### Calculated formation energy, Poisson's ratio and minimum optical phonon frequency: crystals that contain germanium

Calculations with PBEsol in CP2K gave formation energy, Poisson's ratio and minimum optical phonon frequency for 11 crystals that contain germanium. The table collects the results.

```json
[
  {"crystal": "Ge2SnPb", "structure": "P-4m2", "formation energy (eV/atom)": 0.166, "Poisson's ratio": 0.27, "min. optical phonon at Γ (cm⁻¹)": 34},
  {"crystal": "Ge3Pb", "structure": "Cm", "formation energy (eV/atom)": 0.163, "Poisson's ratio": 0.29, "min. optical phonon at Γ (cm⁻¹)": 15},
  {"crystal": "ZnGeN2", "structure": "R-3m", "formation energy (eV/atom)": 0.085, "Poisson's ratio": 0.31, "min. optical phonon at Γ (cm⁻¹)": 125},
  {"crystal": "Si11Ge3", "structure": "R3m", "formation energy (eV/atom)": 0.015, "Poisson's ratio": 0.21, "min. optical phonon at Γ (cm⁻¹)": 50},
  {"crystal": "SiGe9", "structure": "I-4m2", "formation energy (eV/atom)": 0.013, "Poisson's ratio": 0.22, "min. optical phonon at Γ (cm⁻¹)": 59},
  {"crystal": "InNi4Ge3", "structure": "Im-3m", "formation energy (eV/atom)": -0.032, "Poisson's ratio": 0.42, "min. optical phonon at Γ (cm⁻¹)": -27},
  {"crystal": "GeTe", "structure": "R3m", "formation energy (eV/atom)": -0.139, "Poisson's ratio": 0.20, "min. optical phonon at Γ (cm⁻¹)": 96},
  {"crystal": "GeSnTeSe", "structure": "P4/mmm", "formation energy (eV/atom)": -0.205, "Poisson's ratio": 0.23, "min. optical phonon at Γ (cm⁻¹)": -115},
  {"crystal": "Ge7Te6Se", "structure": "R3", "formation energy (eV/atom)": -0.206, "Poisson's ratio": 0.22, "min. optical phonon at Γ (cm⁻¹)": 65},
  {"crystal": "CaScGeH", "structure": "P-6m2", "formation energy (eV/atom)": -0.570, "Poisson's ratio": 0.30, "min. optical phonon at Γ (cm⁻¹)": 91},
  {"crystal": "Lu2AgGe2", "structure": "P4/mbm", "formation energy (eV/atom)": -0.673, "Poisson's ratio": 0.25, "min. optical phonon at Γ (cm⁻¹)": 49}
]
```

The Poisson's ratio ranges from 0.20 for GeTe to 0.42 for InNi4Ge3. No clear link between the minimum optical phonon frequency and the Poisson's ratio appears in these data. The mean Poisson's ratio is 0.22 for crystals that contain tellurium. There are 3 of them. The remaining crystals average 0.28. In this table, a phonon frequency below zero is an imaginary frequency. The structure in this form is then not stable.